**Point defects in crystals that contain oxygen and their distance to the site's neighbours and maximum atomic spin moment**

The following table holds calculated distance to the site's neighbours and maximum atomic spin moment for 10 point defects in crystals that contain oxygen. VASP 6.6.1 was used with r2SCAN for all of them.

```
crystal  crystal structure                      defect  mean distance to neighbours (Å)  max. spin moment of an atom (μB)
SrTiO3    cubic perovskite  In-doped, cell of 40 atoms                            2.772                              0.48
CaO              rock salt                    12.5% Ge                            2.655                              0.71
PbTiO3                P4mm                      25% In                            2.589                              0.42
VO2                   Pnma  Bi-doped, cell of 24 atoms                            2.338                              1.18
InFeO3                 R3c                      25% Cd                            2.282                              4.10
LiNbO3                 R3c  Ca-doped, cell of 40 atoms                            2.269                              0.68
NiO                   R-3m  Ca-doped, cell of 28 atoms                            2.241                              1.57
CoCO3                 R-3c  In-doped, cell of 40 atoms                            2.159                              2.63
GaHO2               Pmn2_1  Mg-doped, cell of 32 atoms                            2.062                              0.23
Mg2ZnO3              P-6m2  Cu-doped, cell of 48 atoms                            2.059                              0.68
```

Compare the maximum atomic spin moment with the distance to the site's neighbours. No clear pattern appears. The maximum atomic spin moment ranges from 0.23 μB for Mg-doped GaHO2 to 4.10 μB for InFeO3 with 25% Cd.